The table below lists the density of states near the Fermi level and mean nearest-neighbour distance of 7 crystals that contain copper, all calculated with PBEsol+D3 in GPAW 26.7.0.

| crystal | structure | DOS within 0.2 eV of the Fermi level (states/eV per atom) | mean nearest-neighbour distance (Å) |
|---|---|---|---|
| KCuP | P6_3/mmc | 0.630 | 2.61 |
| CaCuAs | P6_3/mmc | 0.129 | 2.60 |
| CaCuP | P6_3/mmc | 0.150 | 2.52 |
| CuSe | P4_2/mmc | 0.324 | 2.37 |
| CuS | P4_2/mmc | 0.366 | 2.25 |
| Cu3AsS4 | P-43m | 0.279 | 2.24 |
| CuO | P4_2/mmc | 0.552 | 1.93 |

Set against each other, the densities of states near the Fermi level and mean nearest-neighbour distances of these crystals scatter without a clear pattern. No other crystal in the table reaches the density of states near the Fermi level of KCuP, 0.630 states/eV per atom, and none falls below that of CaCuAs, 0.129 states/eV per atom.